Using Quantum ESPRESSO 7.5 and r2SCAN, we determined the densities of states near the Fermi level of 12 crystals that contain tantalum. The table summarizes these results. The crystal structures had been relaxed with PBEsol before these calculations. The mean atomic mass in the table was obtained directly from the formula and not from the calculations.

```
crystal     structure  DOS within 0.2 eV of the Fermi level (states/eV per atom)  mean atomic mass (u)
Ta2W3C2N3        P3m1                                                      0.164                    98
TaB2           P6/mmm                                                      0.322                    68
TaSi2          P6_222                                                      0.327                    79
TaC            P6_3mc                                                      0.347                    96
TaNbCrN3         P3m1                                                      0.373                    61
TaC          P6_3/mmc                                                      0.408                    96
TaW2Mo3            Pm                                                      0.414                   139
ZrTi2TaSi4       Pmmm                                                      0.505                    60
Ta2Si          I4/mcm                                                      0.535                   130
TaNbV2Si4        Pmmm                                                      0.536                    61
TaNbVN3          P3m1                                                      0.578                    61
ZrTaW2Si4          Pm                                                      0.583                    94
```

Within this set of crystals, the mean atomic mass showed no clear dependence on the density of states near the Fermi level. Averaged over the 3 crystals that contain carbon, the density of states near the Fermi level was 0.306 states/eV per atom. The remaining crystals averaged 0.464 states/eV per atom.